Calculated band gap and lattice parameter a of crystals of space group P-4m2 that contain selenium

We calculated the band gap and lattice parameter a of 9 crystals of space group P-4m2 that contain selenium with PBE, using CP2K, and list them in the following table.

| crystal | band gap (eV) | a (Å) |
|---|---|---|
| Hf2SiGeSe2 | 0.000 | 3.68 |
| MgMnSe2 | 2.057 | 4.21 |
| Hg2SeS | 0.000 | 4.35 |
| HgCdSe2 | 0.000 | 4.43 |
| HfNbSe4 | 0.000 | 4.56 |
| LuTaSe4 | 0.000 | 4.59 |
| HfSnSe4 | 0.000 | 4.61 |
| ZrSnSe4 | 0.000 | 4.65 |
| Pb2TeSe | 0.302 | 5.05 |

The largest lattice parameter a in the table belongs to Pb2TeSe (5.05 Å), the smallest lattice parameter a to Hf2SiGeSe2 (3.68 Å). Knowing the band gap of a crystal here says little about its lattice parameter a.